This table covers 9 crystals that contain strontium. Its columns give the Grüneisen parameter, formation energy, Poisson's ratio and volume per atom. The numbers come from PET-OMAD-S calculations run in UPET.

| crystal | Grüneisen parameter at 300 K | formation energy (eV/atom) | Poisson's ratio | volume per atom (Å³) |
|---|---|---|---|---|
| SrIn2H2 (P-3m1) | 0.8 | -0.3111 | 0.25 | 18.68 |
| SrAg2Si2 (I4/mmm) | 1.9 | -0.3497 | 0.26 | 19.53 |
| SrPb3Se4 (Pm-3m) | 2.1 | -0.9255 | 0.29 | 28.79 |
| Ba3SrLi4P4 (C2/m) | 1.3 | -0.9409 | 0.20 | 23.99 |
| SrMg2As2 (P-3m1) | 1.4 | -0.9627 | 0.20 | 24.55 |
| SrPb3S4 (Pm-3m) | 2.2 | -0.9788 | 0.28 | 25.96 |
| Sr2PI (R-3m) | 1.6 | -1.5064 | 0.24 | 33.27 |
| Sr4H4BrCl3 (I4mm) | 1.7 | -1.5970 | 0.25 | 19.31 |
| BaSr3Cl8 (Pm-3m) | 1.8 | -2.5633 | 0.34 | 28.52 |

Let us start with the Grüneisen parameter. SrPb3S4 has the largest Grüneisen parameter in the table, at 2.2. SrIn2H2 has the smallest, at 0.8. Now compare the Poisson's ratio with the Grüneisen parameter. Crystals with a higher Poisson's ratio mostly have a larger Grüneisen parameter as well. This is a tendency, not a strict rule. The trend has exceptions, and SrIn2H2 and SrMg2As2 are one example. SrIn2H2 has a higher Poisson's ratio than SrMg2As2 (0.25 versus 0.20). Still, the Grüneisen parameter of SrIn2H2 is smaller (0.8 versus 1.4). BaSr3Cl8 and SrPb3S4 give a further exception. Look first at the Poisson's ratio. BaSr3Cl8 has 0.34, and SrPb3S4 has 0.28. Now look at the Grüneisen parameter. BaSr3Cl8 has 1.8, and SrPb3S4 has 2.2. So the Grüneisen parameter of BaSr3Cl8 is smaller, even though its Poisson's ratio is higher.